Calculations with PBE, performed in GPAW, provide the formation energy and density of the 7 crystals of space group R3m tabulated below. The results say nothing about whether every crystal listed can be produced. Some of them are known only from calculations.

| crystal | formation energy (eV/atom) | density (g/cm³) |
|---|---|---|
| MnCdSe2 | −0.485 | 4.90 |
| Cu4SnP10 | −0.150 | 4.05 |
| ZnSiSbP | 0.103 | 4.30 |
| BaSnO2F2 | −2.326 | 5.94 |
| SiGe3 | 0.019 | 4.44 |
| CdPbTeSe | −0.414 | 7.52 |
| Al2Ga3As5 | −0.400 | 4.45 |

The data suggest an inverse link between formation energy and density, in the sense that a lower density is mostly found together with a higher formation energy. A counterexample is provided by ZnSiSbP and Cu4SnP10. The former has the higher formation energy, 0.103 eV/atom as opposed to −0.150 eV/atom, but the higher density, 4.30 g/cm³ as opposed to 4.05 g/cm³.